Using Quantum ESPRESSO 7.5, I obtained the surface energy and work function of 8 films that contain aluminium at the PBEsol level. These calculated values are listed in the table.

```
crystal          crystal structure    film  surface energy (J/m²)  work function (eV)
Al4Cu(110)                  I4/mmm   8.0 Å                    1.2                4.43
AlCu2Ag2(11-20)                R3m   4.2 Å                    1.3                4.53
Al2Ni(100)                    C2/m   6.3 Å                    1.6                4.51
Al3Ni2(0001)                 P-3m1   4.9 Å                    1.8                4.43
ZnAlPd4(100)                Pmn2_1   4.1 Å                    1.8                4.78
Al3Rh(111)              Cu3Au type   8.9 Å                    0.8                4.44
Al5Cu3Ir(010)                 Imm2  13.0 Å                    1.2                4.56
AlInCO(11-20)                 P3m1   5.1 Å                    1.3                4.32
```

In this table I find no clear relation between the work function and the surface energy.